Below you find the effective hole mass and band gap of 6 crystals of space group R-3m that contain oxygen. None of these values were measured. They were calculated with PBEsol in SIESTA. All structures had been relaxed in advance. That relaxation used PBE, a different method. The mean atomic mass is not a calculated result. It follows directly from the chemical formula. A measured band gap is usually larger than one calculated with PBEsol.

```
crystal     hole mass (mₑ)  band gap (eV)  mean atomic mass (u)
KAsO2                  2.2          0.411                    37
KBiO2                  2.1          0.828                    70
Mg8ZnCdO10             1.5          2.221                    27
Sc3Zn2GaO8             1.4          2.834                    33
Mg3ZnSi2O8             1.4          3.448                    23
KYO2                   1.0          3.950                    40
```

The effective hole mass is largest for KAsO2. Its value is 2.2 mₑ. The effective hole mass is smallest for KYO2. Its value is 1.0 mₑ. The effective hole mass and the band gap tend to move in opposite directions. Where the effective hole mass is larger, the band gap is usually smaller. A few crystals may not follow this.